For 6 cadmium-doped crystals we calculated the distance to the site's neighbours and change in volume per atom with N12, using VASP 6.6.1, and the results are collected in the table below.

```
crystal	crystal structure	defect	mean distance to neighbours (Å)	change in volume (%)
MgHg3Te4	I-42m	Cd-doped, cell of 32 atoms	2.825	-0.1
Mo	bcc	Cd-doped, cell of 32 atoms	2.802	0.7
AlPt2	Pnma	Cd-doped, cell of 24 atoms	2.770	1.8
Cu	fcc	Cd-doped, cell of 27 atoms	2.620	2.8
Ge	diamond	Cd-doped, cell of 32 atoms	2.574	1.5
CuBC4N4	P-43m	Cd-doped, cell of 40 atoms	2.159	3.8
```

The change in volume per atom is largest for Cd-doped CuBC4N4 (3.8 %) and smallest for Cd-doped MgHg3Te4 (-0.1 %). The change in volume per atom and the distance to the site's neighbours broadly move in opposite directions: a larger change in volume per atom usually comes with a smaller distance to the site's neighbours. A counterexample is Cd-doped AlPt2, whose change in volume per atom (1.8 %) is larger than that of Cd-doped Ge (1.5 %) but whose distance to the site's neighbours (2.770 Å) is larger than the value for Cd-doped Ge (2.574 Å).